### Calculated outward shift of the neighbours, maximum shift of a host atom and defect formation energy for aluminium vacancies in crystals that contain arsenic

The following values of outward shift of the neighbours, maximum shift of a host atom and defect formation energy were obtained by calculation for 12 aluminium vacancies in crystals that contain arsenic. All calculations used PBE as implemented in VASP 6.6.1.

| crystal | crystal structure | defect | mean outward shift of neighbours (Å) | max. shift of a host atom (Å) | defect formation energy (eV) |
|---|---|---|---|---|---|
| Al8AsP7 | R3m | Al vacancy (site 4 of 8), cell of 47 atoms | 0.0 | 0.04 | 5.125 |
| Al4AsP3 | P-43m | Al vacancy, cell of 31 atoms | -0.1 | 0.23 | 4.801 |
| Al5GaAs4P2 | Cm | Al vacancy (site 2 of 3), cell of 35 atoms | -0.1 | 0.23 | 4.400 |
| AlInAsP | Pmm2 | Al vacancy, cell of 31 atoms | -0.1 | 0.25 | 4.304 |
| GaAl3As4 | Pm | Al vacancy (site 3 of 6), cell of 31 atoms | -0.1 | 0.14 | 3.661 |
| GaAlAs2 | Cm | Al vacancy (site 2 of 3), cell of 23 atoms | -0.1 | 0.19 | 3.571 |
| Al3Ga3As5N | Pmm2 | Al vacancy (site 3 of 3), cell of 23 atoms | -0.1 | 0.19 | 3.474 |
| Al5GaAs6 | Pmm2 | Al vacancy (site 1 of 3), cell of 23 atoms | 0.2 | 0.75 | 3.341 |
| AlAs | I-4m2 | Al vacancy, +1.5% biaxial strain in the (001) plane, cell of 31 atoms | -0.1 | 0.06 | 3.129 |
| Al2SbAs | P-4m2 | Al vacancy (next to 2 As and 2 Sb), cell of 31 atoms | -0.2 | 0.32 | 2.876 |
| AlInSbAs | P222_1 | Al vacancy, cell of 31 atoms | -0.3 | 0.50 | 2.590 |
| CaAl2InAs | P3m1 | Al vacancy (4-fold site), cell of 29 atoms | -0.4 | 0.58 | -0.234 |

- The defect formation energy ranges from -0.234 eV for the Al vacancy in CaAl2InAs to 5.125 eV for the Al vacancy in Al8AsP7.
- A higher defect formation energy mostly goes together with a larger outward shift of the neighbours in this table.
- An exception is found in the Al vacancy in Al4AsP3 and the Al vacancy in Al5GaAs6: the defect formation energy of the Al vacancy in Al4AsP3 is higher (4.801 eV against 3.341 eV), but its outward shift of the neighbours of -0.1 Å is smaller than the 0.2 Å of the Al vacancy in Al5GaAs6.
- For the 4 entries that contain phosphorus, the mean defect formation energy comes to 4.658 eV. The rest of the table averages 2.801 eV.

Defect energies are for neutral defects, with atoms exchanged against the pure elements.